### Films with (001) faces compared by mean nearest-neighbour distance, surface energy, density of states near the Fermi level and work function

Below are mean nearest-neighbour distance, surface energy, density of states near the Fermi level and work function of 11 films with (001) faces, calculated with PBE using GPAW 26.7.0.

| crystal | crystal structure | film | mean nearest-neighbour distance (Å) | surface energy (J/m²) | DOS within 0.2 eV of the Fermi level (states/eV per atom) | work function (eV) |
|---|---|---|---|---|---|---|
| AgAs2(001) | Pnnm | 4.5 Å | 2.50 | 0.6 | 0.557 | 4.1 |
| Mg(001) | fcc | 11.3 Å | 3.15 | 0.7 | 0.520 | 3.5 |
| YGe(001) | Cmcm | 11.9 Å | 2.80 | 1.1 | 0.518 | 3.2 |
| AlNi(001) | Pmmn | 10.2 Å | 2.45 | 1.2 | 0.588 | 3.8 |
| NiIrRu2Ge2(001) | P-4m2 | 6.2 Å | 2.62 | 1.4 | 1.419 | 4.5 |
| Fe2SiGe(001) | P2_1 | 9.2 Å | 2.33 | 1.8 | 0.798 | 4.5 |
| HfTi2N3(001) | Immm | 18.5 Å | 2.13 | 2.6 | 0.427 | 3.2 |
| HfTi4N5(001) | Immm | 7.6 Å | 2.04 | 2.6 | 0.546 | 3.0 |
| NbW(001) | P2_1/m | 15.9 Å | 2.72 | 2.8 | 0.800 | 3.7 |
| NbWMo(001) | Cmcm | 9.1 Å | 2.71 | 2.8 | 0.808 | 4.5 |
| WMo6(001) | C2/m | 10.4 Å | 2.62 | 3.1 | 0.937 | 3.8 |

Crystals with a larger work function mostly have a higher density of states near the Fermi level too. Compare AgAs2(001) and NbW(001): the work function of AgAs2(001) is larger (4.1 eV against 3.7 eV), while its density of states near the Fermi level is lower (0.557 states/eV per atom against 0.800 states/eV per atom). Another exception is Fe2SiGe(001) against WMo6(001). The work function of Fe2SiGe(001) is larger, 4.5 eV against 3.8 eV, but its density of states near the Fermi level of 0.798 states/eV per atom is lower than the 0.937 states/eV per atom of WMo6(001).